### Crystals that contain tungsten: Fermi velocity and density of states near the Fermi level

I ran PBE calculations in FLEUR on 6 crystals that contain tungsten, and the table below collects their Fermi velocity and density of states near the Fermi level. I used structures that had already been relaxed with PBEsol. Mean atomic masses come from the chemical formulas and are not part of the computed results.

| crystal | mean Fermi velocity (×10⁵ m/s) | DOS within 0.2 eV of the Fermi level (states/eV per atom) | mean atomic mass (u) |
|---|---|---|---|
| RuWSi2 (Heusler) | 4.7 | 0.84 | 85 |
| CrWCN (P3m1) | 3.5 | 0.52 | 65 |
| NbWMo (Fmm2) | 8.0 | 0.49 | 124 |
| NbWMo2 (Imm2) | 7.6 | 0.47 | 117 |
| HfWC2 (P-3m1) | 3.9 | 0.42 | 97 |
| ZrWN2 (P-3m1) | 4.0 | 0.29 | 76 |

Crystals with a higher Fermi velocity mostly have a higher mean atomic mass as well, though not in every case. Compare RuWSi2 with HfWC2: RuWSi2 has the higher Fermi velocity (4.7 ×10⁵ m/s versus 3.9 ×10⁵ m/s), but a mean atomic mass (85 u) that is lower than that of HfWC2 (97 u). The highest Fermi velocity in the table belongs to NbWMo, at 8.0 ×10⁵ m/s, and the lowest to CrWCN, at 3.5 ×10⁵ m/s.